For 11 point defects in crystals that contain zinc we now have distance to the site's neighbours and change in volume per atom, calculated at the r2SCAN level in GPAW 26.7.0. They are all in the table.

```
crystal     crystal structure                                        defect  mean distance to neighbours (Å)  change in volume (%)
Zn6Te5Se                 P31m                                      16.7% In                            2.906                  6.21
Zn5HgSe6                   Pm                                      16.7% Cl                            2.863                  7.31
Y2Zn17                   R-3m                                      5.88% Ni                            2.771                 -1.48
ZnHg2Te3                 Imm2                                      16.7% Bi                            2.764                  0.90
Zn3Hg3Te5S               P3m1                                      16.7% Cu                            2.606                 -1.28
ZnAl2Se4                  I-4                                        25% Ge                            2.537                  2.32
MgZn3S4                  Pmm2  25% P, +3% biaxial strain in the (001) plane                            2.468                  2.06
ZnS                    P6_3mc                                      16.7% Pt                            2.351                 -0.23
ZnGeN2                   P3m1                                        25% Bi                            2.275                 10.11
MgZnCd2O4                  Pm                     Y-doped, cell of 32 atoms                            2.145                  2.87
ZnGeH6                    R-3                    Li-doped, cell of 32 atoms                            1.967                -10.15
```

The distance to the site's neighbours of Zn6Te5Se with 16.7% In is largest in the table at 2.906 Å, while that of Li-doped ZnGeH6 is smallest at 1.967 Å. We see no clear connection between distance to the site's neighbours and change in volume per atom for these crystals. The 3 crystals that contain selenium have a mean distance to the site's neighbours of 2.769 Å. For the others the mean is 2.418 Å.